This table holds calculated mean nearest-neighbour distance and surface energy for 18 films that contain arsenic. The calculations used PET-OMat-S as implemented in UPET 0.3.1.

```
crystal           crystal structure    film  mean nearest-neighbour distance (Å)  surface energy (J/m²)
Al2AsP(11-20)                  P3m1   9.9 Å                                2.379                   0.69
Al5As3P2(100)                  Imm2   4.0 Å                                2.349                   0.62
InAs(110)               zinc blende  12.9 Å                                2.663                   0.45
GaAlAs2(100)                 Pmn2_1   6.1 Å                                2.460                   0.60
CsVAs2Te7(100)                   C2  10.6 Å                                2.724                   0.18
GaInAs2(11-20)                  R3m   8.4 Å                                2.525                   0.45
NiSiAs(110)            half-Heusler   9.9 Å                                2.381                   0.66
GaIn2As2P(11-20)               P3m1   4.2 Å                                2.481                   0.35
GaBAs2(11-20)                   R3m  11.2 Å                                2.174                   0.36
YCuAs2(100)                  P4/nmm   3.9 Å                                2.572                   0.89
Ga2AsP(110)                   I-42d   9.8 Å                                2.396                   0.63
Ta2AsP(010)                    Imm2   8.6 Å                                2.532                   2.49
AlAs(10-10)                wurtzite   6.9 Å                                2.422                   0.62
CuAgAs2S2(100)               Pmn2_1   3.9 Å                                2.268                   0.25
In5Sb3As2(11-20)                R3m   4.5 Å                                2.734                   0.31
Zr4As4C(100)                 I4/mmm   7.0 Å                                2.476                   0.67
In4As2PN(010)                    Cm   6.2 Å                                2.381                   0.52
CaCo2As2(101)                I4/mmm  11.0 Å                                2.417                   0.88
```

No trend links the surface energy to the mean nearest-neighbour distance among the listed crystals. Ta2AsP(010) has the highest surface energy in the table (2.49 J/m²), and CsVAs2Te7(100) has the lowest surface energy (0.18 J/m²).